On the formation energy and mean nearest-neighbour distance of crystals that contain titanium

The following table gives the formation energy and mean nearest-neighbour distance of 11 crystals that contain titanium. Every value in it was calculated with PBEsol in VASP.

```
crystal        structure  formation energy (eV/atom)  mean nearest-neighbour distance (Å)
TiIr2WO8            Cmm2                      -1.772                                1.928
Ti3Cd2O8            R-3m                      -2.438                                1.981
TiTaNbN3           P-62m                      -1.494                                2.063
ScTi3C4             Cmmm                      -0.738                                2.160
Zr3TiN4             Imma                      -1.921                                2.197
Ti3SiS8             C2/m                      -1.026                                2.327
TiCo2RuSi8          Pmmm                      -0.464                                2.349
TiNiRu2Si4            Pm                      -0.571                                2.376
TiIrSi2           Pmc2_1                      -0.596                                2.393
Ti2Pt2SiGe        Pmn2_1                      -0.964                                2.486
Ti2TaPd3SiGe2         Pm                      -0.698                                2.506
```

The formation energy ranges from -2.438 eV/atom for Ti3Cd2O8 up to -0.464 eV/atom for TiCo2RuSi8. Broadly, I see mean nearest-neighbour distance and formation energy rising and falling together here, in the sense that a larger mean nearest-neighbour distance tends to come with a higher formation energy. Not every pair fits. For Ti2Pt2SiGe and TiCo2RuSi8 the mean nearest-neighbour distance is 2.486 Å and 2.349 Å, the formation energy -0.964 eV/atom and -0.464 eV/atom, so Ti2Pt2SiGe has the lower formation energy in spite of its larger mean nearest-neighbour distance. Another exception I want to point out is Zr3TiN4 against TiTaNbN3: Zr3TiN4 has the larger mean nearest-neighbour distance (2.197 Å versus 2.063 Å), but its formation energy of -1.921 eV/atom is lower than the -1.494 eV/atom of TiTaNbN3. Splitting the table into the 6 crystals that contain silicon and the rest, I find mean values of formation energy of -0.720 eV/atom and -1.673 eV/atom.